**Crystals with the hcp structure: basal-plane Drude plasma energy, basal-plane product of resistivity and mean free path and density of states near the Fermi level**

We ran PBE calculations in FLEUR for 9 crystals with the hcp structure, and the table gives their basal-plane Drude plasma energy, basal-plane product of resistivity and mean free path and density of states near the Fermi level. All structures used here come from a prior relaxation with PBEsol.

```json
[
  {"crystal": "Re", "basal-plane Drude plasma energy (eV)": 7.116, "basal-plane product of resistivity and mean free path (×10⁻¹⁶ Ω m²)": 6.87, "DOS within 0.2 eV of the Fermi level (states/eV per atom)": 0.782},
  {"crystal": "Ag", "basal-plane Drude plasma energy (eV)": 9.056, "basal-plane product of resistivity and mean free path (×10⁻¹⁶ Ω m²)": 8.02, "DOS within 0.2 eV of the Fermi level (states/eV per atom)": 0.278},
  {"crystal": "Ti", "basal-plane Drude plasma energy (eV)": 3.925, "basal-plane product of resistivity and mean free path (×10⁻¹⁶ Ω m²)": 12.35, "DOS within 0.2 eV of the Fermi level (states/eV per atom)": 1.052},
  {"crystal": "Y", "basal-plane Drude plasma energy (eV)": 3.469, "basal-plane product of resistivity and mean free path (×10⁻¹⁶ Ω m²)": 14.13, "DOS within 0.2 eV of the Fermi level (states/eV per atom)": 1.942},
  {"crystal": "Os", "basal-plane Drude plasma energy (eV)": 8.081, "basal-plane product of resistivity and mean free path (×10⁻¹⁶ Ω m²)": 6.37, "DOS within 0.2 eV of the Fermi level (states/eV per atom)": 0.586},
  {"crystal": "Sc", "basal-plane Drude plasma energy (eV)": 3.210, "basal-plane product of resistivity and mean free path (×10⁻¹⁶ Ω m²)": 13.64, "DOS within 0.2 eV of the Fermi level (states/eV per atom)": 1.935},
  {"crystal": "Fe", "basal-plane Drude plasma energy (eV)": 6.622, "basal-plane product of resistivity and mean free path (×10⁻¹⁶ Ω m²)": 4.70, "DOS within 0.2 eV of the Fermi level (states/eV per atom)": 1.183},
  {"crystal": "Hf", "basal-plane Drude plasma energy (eV)": 4.176, "basal-plane product of resistivity and mean free path (×10⁻¹⁶ Ω m²)": 15.01, "DOS within 0.2 eV of the Fermi level (states/eV per atom)": 0.783},
  {"crystal": "Lu", "basal-plane Drude plasma energy (eV)": 3.713, "basal-plane product of resistivity and mean free path (×10⁻¹⁶ Ω m²)": 13.56, "DOS within 0.2 eV of the Fermi level (states/eV per atom)": 1.625}
]
```

Crystals with a higher basal-plane Drude plasma energy mostly have a smaller basal-plane product of resistivity and mean free path. Ag and Fe go against this. The basal-plane Drude plasma energy is 9.056 eV for Ag and 6.622 eV for Fe, while the basal-plane product of resistivity and mean free path is 8.02 ×10⁻¹⁶ Ω m² for Ag and 4.70 ×10⁻¹⁶ Ω m² for Fe, so Ag has the larger basal-plane product of resistivity and mean free path despite its higher basal-plane Drude plasma energy. The basal-plane product of resistivity and mean free path ranges from 4.70 ×10⁻¹⁶ Ω m² for Fe up to 15.01 ×10⁻¹⁶ Ω m² for Hf.